Computed density, mean nearest-neighbour distance and formation energy of selected crystals that contain palladium

We computed the density, mean nearest-neighbour distance and formation energy of 8 crystals that contain palladium with LDA in GPAW 26.7.0. The values are listed below. Unlike the other columns, the mean atomic mass does not come from the calculations but simply from the formula.

| crystal | structure | density (g/cm³) | mean nearest-neighbour distance (Å) | mean atomic mass (u) | formation energy (eV/atom) |
|---|---|---|---|---|---|
| AgAuPd4Sn4 | Pm | 10.78 | 2.659 | 120.54 | -0.40 |
| Sc4NiPd3Sb4 | P-43m | 7.40 | 2.632 | 87.07 | -1.08 |
| Ga2Pd | antifluorite | 8.20 | 2.528 | 81.96 | -0.49 |
| MnPdGe | P-62m | 9.43 | 2.514 | 78.00 | -0.18 |
| PdSi | Pmmn | 8.15 | 2.479 | 67.25 | -0.51 |
| Mn4Ni3Pd | Im-3m | 8.93 | 2.475 | 62.78 | 0.20 |
| Mn3Pd3Si2Ge | P-6 | 8.43 | 2.438 | 68.10 | -0.30 |
| NiPd3Si8 | Cmmm | 5.60 | 2.391 | 50.22 | -0.31 |

Looking down the table, one sees that the mean atomic mass mostly follows the mean nearest-neighbour distance: crystals with a larger mean nearest-neighbour distance usually have a higher mean atomic mass. The trend does not hold for PdSi and Mn3Pd3Si2Ge. Although PdSi has the larger mean nearest-neighbour distance of the two (2.479 Å against 2.438 Å), its mean atomic mass is lower than that of Mn3Pd3Si2Ge (67.25 u against 68.10 u).